### Minimum direct gap, electron affinity and ionisation energy of films that contain arsenic

Listed below are 8 films that contain arsenic with their minimum direct gap, electron affinity and ionisation energy, all calculated with optB86b-vdW using VASP 6.6.1. All crystal structures had previously been relaxed using PBE.

```
crystal,crystal structure,film,minimum direct gap (eV),electron affinity (eV),ionisation energy (eV)
Ga5In10Sb4As11(11-20),–,"11 Å, Sb at the surface",0.5,4.29,4.819
ScAlAs2(11-20),R-3m,3.8 Å,1.1,4.07,4.985
GaIn2As3(11-20),–,"11 Å, As at the surface",0.6,4.42,5.008
ZnGeAsP(11-20),R3m,8.0 Å,0.5,4.81,5.062
Ga2SbAs(11-20),P3m1,8.4 Å,1.0,4.04,5.070
ZnGeAs2(110),I-42d,8.1 Å,0.8,4.68,5.077
ZnSiAsP(11-20),–,"8 Å, As at the surface",0.2,4.95,5.103
Al2InAs3(11-20),P3m1,8.3 Å,1.3,4.15,5.350
```

As a tendency, the minimum direct gap and the electron affinity move in opposite directions. Compared with Ga5In10Sb4As11(11-20), ZnGeAs2(110) goes against the tendency. Its minimum direct gap is larger (0.8 eV against 0.5 eV), but its electron affinity is larger (4.68 eV against 4.29 eV).